**Crystals that contain scandium: band gaps**

The following table gathers calculated band gaps for 12 crystals that contain scandium. The calculations were performed in ABINIT at the LDA level. The calculations start from structures that had been relaxed with PBE. The mean atomic mass depends only on the formula and is therefore not a calculated quantity.

| crystal | band gap (eV) | mean atomic mass (u) |
|---|---|---|
| Cs2ScInF6 (Fm-3m) | 4.074 | 53.96 |
| Rb2ScInF6 (Fm-3m) | 3.779 | 44.47 |
| ScAgO2 (R-3m) | 2.065 | 46.21 |
| Ba2ScTaO6 (Pmm2) | 1.242 | 59.66 |
| ScInN2 (P3m1) | 1.117 | 46.95 |
| YSc2InN4 (I-4m2) | 0.697 | 43.71 |
| YScInN3 (I4mm) | 0.590 | 48.45 |
| YSc2AlN4 (I-4m2) | 0.360 | 32.73 |
| ScInN2 (P4/mmm) | 0.323 | 46.95 |
| Ba2ScBiO6 (P4/mmm) | 0.000 | 62.46 |
| ScGaN2 (P4/mmm) | 0.000 | 35.67 |
| ScNb (WC type) | 0.000 | 68.93 |

Averaged over the 6 crystals that contain nitrogen, the band gap is 0.514 eV, compared with 1.860 eV for the others. Knowing the band gap of a crystal in this set would tell one little about its mean atomic mass.

With LDA, calculated band gaps tend to fall below the measured values.